## Crystals of four elements: density, formation energy, maximum zone-centre phonon frequency without LO shift and volume per atom

Using UPET 0.3.1 at the PET-OMat-S+D3(BJ) level, we calculated the density, formation energy, maximum zone-centre phonon frequency without LO shift and volume per atom of 12 crystals of four elements. The values are listed below.

| crystal | structure | density (g/cm³) | formation energy (eV/atom) | max. phonon at Γ, no LO shift (cm⁻¹) | volume per atom (Å³) |
|---|---|---|---|---|---|
| WMoSe2S2 | P3m1 | 7.460 | −0.79 | 441.48 | 18.618 |
| BiSbTe2Se | P2/m | 7.188 | −0.25 | 166.56 | 30.720 |
| WMoTeS3 | Pm | 7.181 | −0.76 | 427.78 | 19.408 |
| Bi2As2Te3Se3 | Cm | 6.979 | −0.10 | 229.13 | 28.256 |
| ScGaInN3 | P3m1 | 6.731 | −0.69 | 614.04 | 11.164 |
| Ga4Sb2AsP | I-42m | 5.205 | −0.17 | 323.61 | 25.056 |
| GeSn3Se4S4 | P3m1 | 5.172 | −0.38 | 316.03 | 23.353 |
| Ga4TeSe2S | P3m1 | 4.958 | −0.50 | 308.39 | 24.972 |
| Cd5SnSeS5 | Cm | 4.917 | −0.59 | 303.68 | 25.890 |
| Al2AgAuS4 | P222_1 | 4.892 | −0.74 | 466.35 | 20.666 |
| Cs6ZnSnSe6 | Cm | 4.288 | −1.04 | 237.06 | 40.254 |
| K4CdAsP | R3m | 2.468 | −0.37 | 328.03 | 36.012 |

- On the whole, the volume per atom is smaller where the maximum zone-centre phonon frequency without LO shift is higher.
- K4CdAsP and Ga4TeSe2S go against this tendency. The maximum zone-centre phonon frequency without LO shift is higher for K4CdAsP (328.03 cm⁻¹) than for Ga4TeSe2S (308.39 cm⁻¹), whereas the volume per atom of K4CdAsP, 36.012 Å³, is larger than that of Ga4TeSe2S, 24.972 Å³.
- The highest maximum zone-centre phonon frequency without LO shift here is that of ScGaInN3, 614.04 cm⁻¹, and the lowest is found for BiSbTe2Se, 166.56 cm⁻¹.
- The mean maximum zone-centre phonon frequency without LO shift is 286.05 cm⁻¹ among the 7 crystals that contain selenium and 431.96 cm⁻¹ among the remainder.